### Table: Fermi velocity, formation energy and lattice parameter a for crystals of the CdI2 type

This table holds the Fermi velocity, formation energy and lattice parameter a for 12 crystals of the CdI2 type. None of it is measured: the numbers were computed with PBE, using CP2K. No calculation is needed for the mean atomic mass: it follows from the chemical formula.

```
crystal,mean atomic mass (u),mean Fermi velocity (×10⁵ m/s),formation energy (eV/atom),a (Å)
TiNb2,77.9,2.7,0.0002,4.649
Cr2C,38.7,3.5,-0.0369,2.828
TiW2,138.5,3.6,-0.0546,4.483
TiMo2,79.9,3.9,-0.1310,4.437
CoGe2,68.1,4.2,0.0979,3.056
CoSi2,38.4,4.2,-0.0985,2.812
PtTe2,150.1,4.8,-0.4303,4.097
Al2Ru,51.7,5.0,-0.2908,2.882
BaSi2,64.5,5.7,-0.3043,4.071
Al2Ni,37.6,5.8,-0.3077,2.802
CaSi2,32.1,6.4,-0.3430,3.890
WMo2,125.2,7.5,-0.0008,4.475
```

The largest lattice parameter a belongs to TiNb2, with 4.649 Å, and the smallest lattice parameter a to Al2Ni, with 2.802 Å. The lattice parameter a and the mean atomic mass mostly rise together here, with a few crystals out of step. For TiNb2 and PtTe2 the rule breaks down. The lattice parameter a is 4.649 Å for TiNb2 and 4.097 Å for PtTe2, while the mean atomic mass is 77.9 u for TiNb2 and 150.1 u for PtTe2, so the mean atomic mass of TiNb2 is lower.